Computed elastic constant C33 and longitudinal speed of sound for crystals that contain copper

For 11 crystals that contain copper, the elastic constant C33 and longitudinal speed of sound given below were obtained from PET-OMAD-S calculations carried out in UPET.

```
crystal            C33 (GPa)  longitudinal speed of sound (km/s)
TiCu (P4/nmm)          196.4                                 5.7
Cu2ZnSnS4 (I-42m)       97.4                                 4.9
AlCuSe2 (I-42d)         91.3                                 4.7
YCuAs2 (P4/nmm)        140.0                                 4.6
Cu2As (P4/nmm)         204.3                                 4.3
ZnCuAgSiSe4 (I-4)       88.3                                 4.2
Li6ZnCu (P-6m2)         54.7                                 4.1
InCuAgPd (P3m1)        196.0                                 3.9
InCuAg2 (P-6m2)        142.9                                 3.8
HfZnCu2Se4 (I-4)        83.2                                 3.7
InCuAu2Sb (P3m1)       130.2                                 3.0
```

The longitudinal speed of sound ranges from 3.0 km/s for InCuAu2Sb to 5.7 km/s for TiCu. Longitudinal speed of sound and elastic constant C33 do not appear to be related in any clear way here. Among the entries, 3 crystals contain indium. Their mean longitudinal speed of sound is 3.6 km/s, against 4.5 km/s for the rest of the table.